Work function and density of states near the Fermi level computed for films with (111) faces

The table lists the work function and density of states near the Fermi level of 10 films with (111) faces, as calculated with RPBE in GPAW 26.7.0. Structures relaxed beforehand with PBEsol were used.

\begin{tabular}{lrrrr}
\hline
crystal & crystal structure & film & work function (eV) & DOS within 0.2 eV of the Fermi level (states/eV per atom) \\
\hline
NiSi2(111) & – & 12 Å, Si at the surface & 4.49 & 0.30 \\
Ni2CuSi3(111) & – & 12 Å, Cu at the surface & 4.01 & 0.32 \\
Al2Pt(111) & antifluorite & 6.8 Å & 3.99 & 0.46 \\
CoSi2(111) & fluorite & 15.3 Å & 5.00 & 0.47 \\
VNi2Si3(111) & – & 12 Å, V at the surface & 3.75 & 0.56 \\
AlCo3(111) & Cu3Au type & 4.1 Å & 4.20 & 1.08 \\
Co(111) & fcc & 10.0 Å & 3.72 & 1.13 \\
Fe(111) & bcc & 6.4 Å & 3.90 & 1.15 \\
Ru(111) & fcc & 10.9 Å & 4.78 & 1.25 \\
TaCo3(111) & Cu3Au type & 10.4 Å & 4.77 & 1.32 \\
\hline
\end{tabular}

TaCo3(111) has the highest density of states near the Fermi level of the table, 1.32 states/eV per atom, and NiSi2(111) the lowest, 0.30 states/eV per atom. Sorting by the density of states near the Fermi level does not bring the work function into any recognisable order. The mean density of states near the Fermi level is 0.41 states/eV per atom for the 4 crystals that contain silicon and 1.06 states/eV per atom for all others in the table.